Calculated density, mean nearest-neighbour distance and shear modulus of crystals of space group P4mm

Below, 12 crystals of space group P4mm are listed together with their density, mean nearest-neighbour distance and shear modulus, which were obtained from PBEsol calculations in VASP 6.6.1. It should be kept in mind that the mean atomic mass is given by the formula alone.

| crystal | mean atomic mass (u) | density (g/cm³) | mean nearest-neighbour distance (Å) | shear modulus (GPa) |
|---|---|---|---|---|
| NbPtIrRu | 145 | 16.16 | 2.665 | 118.1 |
| LiNbO3 | 30 | 3.97 | 1.925 | 62.2 |
| MnCdCoSi | 64 | 8.17 | 2.451 | 78.8 |
| Cs2Mg2SbP | 78 | 4.08 | 3.052 | 15.5 |
| CsSrBrCl2 | 74 | 3.26 | 3.003 | 8.3 |
| Al3CoNiRh | 50 | 6.90 | 2.486 | 95.5 |
| Al3PtRhIr | 95 | 11.58 | 2.595 | 88.6 |
| BaPd2GeP | 91 | 7.66 | 2.692 | 44.7 |
| ZnIrRuSn | 119 | 13.33 | 2.657 | 87.4 |
| Li2Ag2TeSe | 73 | 6.14 | 2.730 | 16.2 |
| Zr2Ti2CuAg | 75 | 7.05 | 2.770 | 43.8 |
| Al3NiAgIr | 73 | 8.88 | 2.560 | 69.2 |

A tendency is seen for the shear modulus to rise with the density: a higher density mostly goes with a higher shear modulus. One exception is given by Al3NiAgIr, whose density (8.88 g/cm³) is higher than that of Al3CoNiRh (6.90 g/cm³) while its shear modulus (69.2 GPa) is lower than that of Al3CoNiRh (95.5 GPa). For NbPtIrRu a shear modulus of 118.1 GPa was obtained, the highest in the set, and for CsSrBrCl2 one of 8.3 GPa, the lowest.